Listed here are 8 crystals of space group Pm-3m that contain silicon, each with its lattice parameter a and density as calculated in the unnamed code at the PBE level.

| crystal | a (Å) | density (g/cm³) |
|---|---|---|
| Ta4SiC3 | 4.661 | 12.923 |
| Ta4Si3C | 5.001 | 10.890 |
| NiRu3Si8 | 5.613 | 5.509 |
| Si4GeSn3 | 5.567 | 5.208 |
| Ni3RuSi8 | 5.495 | 5.022 |
| Co3NiSi8 | 5.371 | 4.931 |
| Si4Ge3Sn | 5.362 | 4.837 |
| CoNi3Si8 | 5.409 | 4.825 |

Knowing the lattice parameter a of a crystal here does not tell you much about its density, since the two are not related in any obvious way.